Each of the 6 point defects in crystals that contain carbon below was calculated with GFN1-xTB in tblite, and the table gives the resulting distance to the site's neighbours and change in volume per atom.

| crystal | crystal structure | defect | mean distance to neighbours (Å) | change in volume (%) |
|---|---|---|---|---|
| Ti4CN3 | Pmmm | 16.7% Cl | 2.389 | 9.2 |
| Ti4WC5 | R-3m | 6.67% P | 2.331 | 3.7 |
| Ti5C2N3 | C2/m | Pb-doped, cell of 30 atoms | 2.253 | 1.3 |
| Si5Ge2SnC2 | R3m | 25% B | 2.135 | 1.5 |
| TiSi6C7 | R3m | 14.3% B | 2.072 | 3.3 |
| C | R-3m | 3.12% N, −0.75% biaxial strain in the (0001) plane | 1.394 | -0.8 |

In most cases a crystal whose distance to the site's neighbours is larger than another's also has a change in volume per atom that is larger. Compare Pb-doped Ti5C2N3 and TiSi6C7 with 14.3% B: the distance to the site's neighbours is 2.253 Å for Pb-doped Ti5C2N3 and 2.072 Å for TiSi6C7 with 14.3% B, while the change in volume per atom is 1.3 % and 3.3 %. So here the larger distance to the site's neighbours goes with the smaller change in volume per atom.